Below you'll find 8 crystals that contain tantalum with their density, mean nearest-neighbour distance and Fermi velocity. These are calculated values. The method was PBEsol, run in Quantum ESPRESSO.

```
crystal,density (g/cm³),mean nearest-neighbour distance (Å),mean Fermi velocity (×10⁵ m/s)
TaAlAgRu (F-43m),11.19,2.7186,2.589
Ta2Ni (antifluorite),13.74,2.5460,3.183
TaSiC2 (P3m1),7.96,1.9541,3.353
TiTaSiC (R3m),8.43,2.2687,4.534
TiTaW2 (Pmmm),15.44,2.7396,4.723
TaVCN (P4/mmm),10.87,2.1158,4.825
TaNbSi2 (Pmm2),8.76,2.6452,6.819
TaNbSi2 (Immm),8.91,2.5799,7.523
```

Knowing the density of a crystal here tells you little about its Fermi velocity.